Each row is one of 8 sheets that contain niobium. The columns give ionisation energy, energy above the bulk and mean nearest-neighbour distance. Every value was calculated with PBE+D3(BJ), using GPAW.

| crystal | form | ionisation energy (eV) | energy above the bulk (J/m²) | mean nearest-neighbour distance (Å) |
|---|---|---|---|---|
| NbReWS6 | single layer | 5.74 | 0.536 | 2.4030 |
| Nb2O5 | single layer | 9.29 | 0.534 | 1.8263 |
| Nb4SiTe4 | single layer | 4.78 | 0.504 | 2.6797 |
| NbBiSe2S2 | single layer | 5.53 | 0.410 | 2.5228 |
| NbAlBr2N2 | 2 layers | 5.48 | 0.379 | 2.1889 |
| Nb3Br8 | 2 layers | 4.50 | 0.333 | 2.6205 |
| NbSe2Br2 | 2 layers | 5.12 | 0.311 | 2.5435 |
| NbS2Cl2 | single layer | 5.64 | 0.279 | 2.3293 |

The ionisation energy and the mean nearest-neighbour distance tend to move in opposite directions. Crystals with a higher ionisation energy mostly have a smaller mean nearest-neighbour distance. Not every pair fits. For NbReWS6, the ionisation energy is 5.74 eV, higher than the 5.48 eV of NbAlBr2N2. Its mean nearest-neighbour distance of 2.4030 Å is larger than the 2.1889 Å of NbAlBr2N2. No crystal here exceeds Nb2O5 in ionisation energy, at 9.29 eV. None falls below Nb3Br8, at 4.50 eV.